### Mean nearest-neighbour distance, refractive index and static permittivity of crystals that contain sodium

Using PBEsol in VASP 6.6.1, the mean nearest-neighbour distance, refractive index and static permittivity were calculated for 7 crystals that contain sodium, and the results are tabulated below.

```
crystal    structure  mean nearest-neighbour distance (Å)  long-wavelength refractive index  static relative permittivity
NaLiN2O6         R-3                                1.461                              1.58                          6.21
Na3S2O            P3                                2.079                              1.93                          7.53
NaYbTe2         R-3m                                3.061                              2.78                         15.52
Na3AgS2         Ibam                                2.556                              2.04                          7.04
BaNa2SiS4      I-42m                                2.412                              2.10                         10.71
Rb2KNaS6          Cm                                2.512                              2.11                          9.74
Na2PtS2         Immm                                2.594                              2.58                         14.27
```

Of all the entries, NaYbTe2 has the largest mean nearest-neighbour distance, at 3.061 Å. The smallest mean nearest-neighbour distance, 1.461 Å, is found for NaLiN2O6. As a tendency, a larger mean nearest-neighbour distance goes with a higher refractive index. Na3AgS2 and BaNa2SiS4 run against this: Na3AgS2 has the larger mean nearest-neighbour distance (2.556 Å against 2.412 Å), yet its refractive index is lower, 2.04 against 2.10.